# Computed bulk modulus, longitudinal speed of sound and density for crystals with the fluorite structure that contain silicon

Calculations with UPET 0.3.1 at the PET-OMAD-S level yielded the bulk modulus, longitudinal speed of sound and density reported below for 6 crystals with the fluorite structure that contain silicon.

| crystal | bulk modulus (GPa) | longitudinal speed of sound (km/s) | density (g/cm³) |
|---|---|---|---|
| NiSi2 | 155.4 | 6.749 | 4.860 |
| SiGe2 | 64.4 | 3.768 | 5.032 |
| CoSi2 | 194.5 | 7.756 | 5.098 |
| PdSi2 | 134.4 | 5.000 | 5.669 |
| SiPb2 | 43.4 | 2.423 | 8.634 |
| PtSi2 | 150.0 | 4.550 | 8.768 |

Among the crystals in the table, CoSi2 has the highest longitudinal speed of sound (7.756 km/s), whereas SiPb2 has the lowest (2.423 km/s). The longitudinal speed of sound and the bulk modulus tend to increase together, so that crystals whose longitudinal speed of sound is higher mostly show a higher bulk modulus. Not all pairs follow the trend. For PdSi2, the longitudinal speed of sound is higher than for PtSi2 (5.000 km/s against 4.550 km/s), while the bulk modulus of PdSi2 (134.4 GPa) is lower than that of PtSi2 (150.0 GPa). Replacing one element by its heavier group neighbour lowers the longitudinal speed of sound at each step of the series NiSi2 6.749 km/s, PdSi2 5.000 km/s, PtSi2 4.550 km/s.